## Films that contain zirconium: electron affinity, ionisation energy and minimum direct gap

We calculated the electron affinity, ionisation energy and minimum direct gap of 11 films that contain zirconium. The method was PBE, and the program was SIESTA. The geometries used here come from an earlier relaxation with PBEsol.

| crystal | crystal structure | film | electron affinity (eV) | ionisation energy (eV) | minimum direct gap (eV) |
|---|---|---|---|---|---|
| ZrGeO4(010) | Cmmm | 16.7 Å | 6.119 | 7.0 | 0.9 |
| Zr3S2O4(100) | – | 8 Å, S at the surface | 5.099 | 6.5 | 1.8 |
| ZrSnS4(110) | – | 8 Å, S at the surface | 5.088 | 6.0 | 0.9 |
| Zr3Sn3Se2S10(110) | – | 8 Å, Se at the surface | 5.125 | 5.8 | 0.7 |
| Sr2ZrTiO6(100) | I4/m | 8.4 Å | 2.746 | 5.7 | 3.0 |
| BaZrS3(001) | Pnma | 10.4 Å | 4.754 | 5.7 | 0.9 |
| Zr3Sn3Te2S10(110) | – | 8 Å, Te at the surface | 5.123 | 5.4 | 0.3 |
| ZrS2(001) | P2_1/c | 15.6 Å | 4.397 | 5.3 | 1.1 |
| ZrO2(001) | P4_2/mnm | 4.8 Å | 1.940 | 4.4 | 2.5 |
| ZrHfO4(001) | P2_1 | 5.2 Å | 1.118 | 4.4 | 3.4 |
| ZrSiC2(10-10) | P6_3mc | 8.6 Å | 2.461 | 2.8 | 0.6 |

The ionisation energy of ZrGeO4(010) is the highest in this set, at 7.0 eV. At the other end, ZrSiC2(10-10) has an ionisation energy of 2.8 eV. There is a tendency for ionisation energy and electron affinity to move in the same direction. Crystals with a higher ionisation energy mostly show a larger electron affinity. Zr3S2O4(100) and Zr3Sn3Se2S10(110) run against this trend. Zr3S2O4(100) has the higher ionisation energy (6.5 eV against 5.8 eV). Yet its electron affinity is smaller, at 5.099 eV against 5.125 eV. In ionisation energy, Zr3Sn3Se2S10(110) and Sr2ZrTiO6(100) are almost the same, with 5.8 eV and 5.7 eV. In electron affinity, they differ markedly, with 5.125 eV and 2.746 eV.